## Computed mean nearest-neighbour distance and density across crystals that contain tin

We calculated the mean nearest-neighbour distance and density for 20 crystals that contain tin using LDA in SIESTA, and the results are gathered in the table. The mean atomic mass in the table is taken from the formula, not from the calculations.

| crystal | mean atomic mass (u) | mean nearest-neighbour distance (Å) | density (g/cm³) |
|---|---|---|---|
| CuAu2Sn (P4mm) | 144 | 2.70 | 14.07 |
| NiCu2Sn (Pm) | 76 | 2.54 | 9.73 |
| AuSn2SbTe5 (P3m1) | 133 | 2.99 | 7.66 |
| SnPb2S3 (Immm) | 105 | 2.89 | 7.07 |
| SnTeSe (P3m1) | 108 | 2.89 | 6.71 |
| CoSnSb2 (R3m) | 105 | 2.52 | 6.47 |
| ZnSn3O4 (R3m) | 61 | 2.12 | 6.22 |
| MgSnO3 (R-3) | 38 | 2.04 | 5.68 |
| GeSnC2 (P-6m2) | 54 | 1.98 | 5.36 |
| SiSn3 (P-4m2) | 96 | 2.66 | 5.26 |
| HfSn2S6 (P-3m1) | 68 | 2.56 | 5.23 |
| Cd2Sn2AsP3 (C2) | 79 | 2.53 | 5.16 |
| ZrSnTeS3 (P3m1) | 72 | 2.62 | 5.12 |
| Ge7Sn (Amm2) | 78 | 2.48 | 5.09 |
| Mo3SnS8 (Imm2) | 55 | 2.41 | 5.08 |
| MgSnO3 (P4mm) | 38 | 2.01 | 4.73 |
| Si2GeSn (P3m1) | 62 | 2.45 | 4.29 |
| K2SnO3 (Pnma) | 41 | 2.20 | 4.10 |
| Si3Sn (R3m) | 51 | 2.41 | 3.63 |
| TiSnH6 (Fm-3m) | 22 | 1.86 | 2.74 |

The mean nearest-neighbour distance mostly follows the mean atomic mass. Crystals whose mean atomic mass is higher generally show a larger mean nearest-neighbour distance. CoSnSb2 runs against this trend. Its mean atomic mass is higher than that of ZrSnTeS3 (105 u against 72 u), yet its mean nearest-neighbour distance is smaller (2.52 Å against 2.62 Å).

LDA usually gives volumes slightly smaller than measured, and so densities slightly too high.